### Table of maximum gap near the Fermi level, change in volume per atom, distance to the site's neighbours and substitution energy for tin-doped crystals

The table lists the maximum gap near the Fermi level, change in volume per atom, distance to the site's neighbours and substitution energy of 15 tin-doped crystals, calculated with PBEsol in the unnamed plane-wave code.

<table>
<tr><th>crystal</th><th>crystal structure</th><th>defect</th><th>max. gap near the Fermi level (eV)</th><th>change in volume (%)</th><th>mean distance to neighbours (Å)</th><th>substitution energy (eV)</th></tr>
<tr><td>ScTaPb2O6</td><td>Pmm2</td><td>Sn-doped, cell of 40 atoms</td><td>2.28</td><td>0.01</td><td>2.550</td><td>0.1</td></tr>
<tr><td>AlSb</td><td>zinc blende</td><td>Sn-doped, cell of 32 atoms</td><td>1.02</td><td>0.11</td><td>2.638</td><td>1.0</td></tr>
<tr><td>Sc5GaN6</td><td>C2/m</td><td>Sn-doped, cell of 24 atoms</td><td>0.64</td><td>0.39</td><td>2.220</td><td>5.1</td></tr>
<tr><td>In2Ag3BiO6</td><td>C2/m</td><td>Sn-doped, cell of 36 atoms</td><td>1.72</td><td>0.61</td><td>2.113</td><td>0.8</td></tr>
<tr><td>PbTiO3</td><td>P4mm</td><td>Sn-doped, cell of 40 atoms</td><td>1.36</td><td>1.17</td><td>2.594</td><td>0.1</td></tr>
<tr><td>SrAlGaS4</td><td>P4/nbm</td><td>Sn-doped, cell of 28 atoms</td><td>2.01</td><td>1.30</td><td>2.542</td><td>3.3</td></tr>
<tr><td>Mg2GeO4</td><td>spinel</td><td>Sn-doped, cell of 56 atoms</td><td>3.00</td><td>1.51</td><td>1.962</td><td>0.7</td></tr>
<tr><td>RuP3</td><td>P-1</td><td>Sn-doped, cell of 48 atoms</td><td>0.82</td><td>1.63</td><td>2.445</td><td>2.5</td></tr>
<tr><td>GaInN2</td><td>Cm</td><td>Sn-doped, cell of 36 atoms</td><td>0.22</td><td>2.24</td><td>2.101</td><td>1.5</td></tr>
<tr><td>NbGa2SbO8</td><td>Cm</td><td>Sn-doped, cell of 48 atoms</td><td>1.95</td><td>2.26</td><td>2.064</td><td>1.5</td></tr>
<tr><td>V2O5</td><td>C2/c</td><td>Sn-doped, cell of 42 atoms</td><td>1.49</td><td>2.44</td><td>2.010</td><td>4.5</td></tr>
<tr><td>CdP2</td><td>Pna2_1</td><td>Sn-doped, cell of 24 atoms</td><td>0.73</td><td>3.12</td><td>2.492</td><td>1.3</td></tr>
<tr><td>GeO2</td><td>Pbcn</td><td>Sn-doped, cell of 24 atoms</td><td>1.74</td><td>3.59</td><td>2.032</td><td>0.4</td></tr>
<tr><td>Cu2O</td><td>Pn-3m</td><td>Sn-doped, cell of 24 atoms</td><td>0.44</td><td>3.94</td><td>2.267</td><td>0.4</td></tr>
<tr><td>LiNbO3</td><td>R3c</td><td>Sn-doped, cell of 40 atoms</td><td>1.59</td><td>4.72</td><td>2.410</td><td>4.2</td></tr>
</table>

The values of substitution energy and maximum gap near the Fermi level in the table appear unrelated.